**Sheets that contain selenium, work function and density of states near the Fermi level from calculation**

For 18 sheets that contain selenium, work function and density of states near the Fermi level were computed at the LDA level using SIESTA 5.4.2 and are summarized in the table. Geometries were taken from a preceding PBE+D3(BJ) relaxation.

| crystal | form | work function (eV) | DOS within 0.2 eV of the Fermi level (states/eV per atom) |
|---|---|---|---|
| WSeC | 2 layers | 4.4 | 0.339 |
| ReMoSe4 | 2 layers | 4.6 | 0.430 |
| TaSe2 | 3 layers | 5.0 | 0.592 |
| NiSe | 2 layers | 5.1 | 1.246 |
| ZrHfTaSe6 | single layer | 5.3 | 0.331 |
| Hf3TaSe8 | single layer | 5.4 | 0.304 |
| HfVSe4 | single layer | 5.6 | 0.509 |
| TaSbSe4 | 2 layers | 5.7 | 0.304 |
| NbSn2Se6 | 2 layers | 5.7 | 0.226 |
| TiSe2 | 5 layers | 5.7 | 0.312 |
| VSnSe4 | single layer | 5.7 | 0.492 |
| Zr2HfSnSe8 | 2 layers | 5.9 | 0.115 |
| TiSn2Se6 | 2 layers | 5.9 | 0.283 |
| TiSnSe4 | 2 layers | 5.9 | 0.233 |
| ZrSnSe4 | 2 layers | 6.1 | 0.245 |
| HfSnSe2S2 | 2 layers | 6.1 | 0.182 |
| HfSnSe4 | 2 layers | 6.2 | 0.250 |
| ZrSnSe2S2 | single layer | 6.2 | 0.195 |

Crystals with a larger work function tend to have a lower density of states near the Fermi level. For HfSnSe4 and Zr2HfSnSe8 the trend does not hold: HfSnSe4 has the larger work function (6.2 eV, 5.9 eV for Zr2HfSnSe8), and its density of states near the Fermi level of 0.250 states/eV per atom is higher than the 0.115 states/eV per atom of Zr2HfSnSe8. VSnSe4 and Hf3TaSe8 also depart from the trend. VSnSe4 has the larger work function (5.7 eV against 5.4 eV), but its density of states near the Fermi level is higher than that of Hf3TaSe8 (0.492 states/eV per atom against 0.304 states/eV per atom). Mean density of states near the Fermi level: 0.247 states/eV per atom for the 9 crystals that contain tin, 0.485 states/eV per atom for the rest.